## A table of band gaps for crystals of three elements

We calculated the band gaps for 7 crystals of three elements, using GLLB-SC in GPAW 26.7.0, and collected the results in the table that follows. All crystal structures had been relaxed with PBE+D3(BJ) before these calculations were run. The mean atomic mass is just the formula worked out, not something the calculations produce.

| crystal | band gap (eV) | mean atomic mass (u) |
|---|---|---|
| W2SeS3 (P2/m) | 1.262 | 90.5 |
| ZrBrN (Pmmn) | 3.489 | 61.7 |
| Mo4SeS7 (Pm) | 1.183 | 57.3 |
| Al8Se5S3 (Pm) | 2.215 | 44.2 |
| AlClO (Pmmn) | 9.340 | 26.1 |
| Mo2TeSe3 (Cm) | 1.066 | 92.7 |
| Ga4SeS3 (P3m1) | 2.303 | 56.8 |

If you run down the column, AlClO has the largest band gap at 9.340 eV, and Mo2TeSe3 has the smallest at 1.066 eV. If you sort by mean atomic mass, the band gaps tend to drop as you go, so a higher mean atomic mass mostly goes with a smaller band gap. Compare ZrBrN with Al8Se5S3. The mean atomic mass is higher for ZrBrN (61.7 u against 44.2 u), but the band gap of ZrBrN is larger (3.489 eV against 2.215 eV). Of the crystals here, 4 contain sulfur. Their mean band gap is 1.741 eV, against 4.632 eV for the others.